### Maximum atomic spin moment, outward shift of the neighbours, gap between filled and empty levels and defect formation energy of fluorine vacancies in crystals that contain fluorine

Calculated maximum atomic spin moment, outward shift of the neighbours, gap between filled and empty levels and defect formation energy for 10 fluorine vacancies in crystals that contain fluorine follow. Method: PBE, program: GPAW.

```
crystal,crystal structure,defect,max. spin moment of an atom (μB),mean outward shift of neighbours (Å),gap between filled and empty levels (eV),defect formation energy (eV)
RbF,rock salt,"F vacancy, cell of 31 atoms",0.0,0.09,0.1,0.727
BaClF,P4/nmm,"F vacancy, cell of 23 atoms",0.0,0.03,0.6,6.226
BaSr3F8,Pm-3m,"F vacancy, cell of 23 atoms",0.0,0.00,0.3,6.432
BaSrF4,Pmn2_1,"F vacancy (next to 3 Ba and 1 Sr), cell of 23 atoms",0.0,0.00,0.6,6.389
BaSn2PbF8,–,"F vacancy (site 3 of 4), sheet, cell of 23 atoms",0.1,-0.02,0.2,4.945
AlF3,Cmcm,"F vacancy (site 2 of 4), cell of 23 atoms",0.1,-0.03,1.1,6.654
Mg3ZnF8,Pmmm,"F vacancy (site 2 of 4), cell of 35 atoms",0.1,-0.09,0.3,5.538
Rb2SnF6,P-3,"F vacancy, cell of 26 atoms",0.3,-0.11,0.6,4.506
MnZnF4,Cmmm,"F vacancy (next to 2 Mn and 1 Zn), cell of 23 atoms",4.5,-0.40,0.4,4.785
BaZnBO3F,P-6,"F vacancy, cell of 27 atoms",0.1,-0.54,0.4,5.355
```

A larger outward shift of the neighbours generally goes with a smaller maximum atomic spin moment, though not in every case. The F vacancy in Rb2SnF6 and the F vacancy in BaZnBO3F break the pattern. Outward shift of the neighbours: -0.11 Å for the F vacancy in Rb2SnF6, -0.54 Å for the F vacancy in BaZnBO3F. Maximum atomic spin moment: 0.3 μB for the F vacancy in Rb2SnF6, 0.1 μB for the F vacancy in BaZnBO3F, so the maximum atomic spin moment of the F vacancy in Rb2SnF6 is larger. At the top of the outward shift of the neighbours range is the F vacancy in RbF with 0.09 Å. At the bottom is the F vacancy in BaZnBO3F with -0.54 Å.

Defects are neutral, and the pure elements serve as the source and sink for exchanged atoms.